Formation energy and mean nearest-neighbour distance of crystals of space group Cmme that contain copper

The table lists 6 crystals of space group Cmme that contain copper together with their formation energy and mean nearest-neighbour distance, as calculated with PBEsol in Quantum ESPRESSO 7.5.

```
crystal  formation energy (eV/atom)  mean nearest-neighbour distance (Å)
Cu3Rh                        0.1233                                2.468
CoCu3                        0.0841                                2.413
CuAgO                       -0.2460                                1.909
TlCuO                       -0.3874                                2.046
InCu3O2                     -0.3949                                1.900
InCuO                       -0.4605                                1.988
```

Where the mean nearest-neighbour distance is larger, the formation energy is usually higher too. The trend does not hold for TlCuO compared with CuAgO. With 2.046 Å against 1.909 Å, TlCuO has the larger mean nearest-neighbour distance, but its formation energy of -0.3874 eV/atom is lower than that of CuAgO, which is -0.2460 eV/atom. The formation energy is highest for Cu3Rh and lowest for InCuO, with values of 0.1233 eV/atom and -0.4605 eV/atom.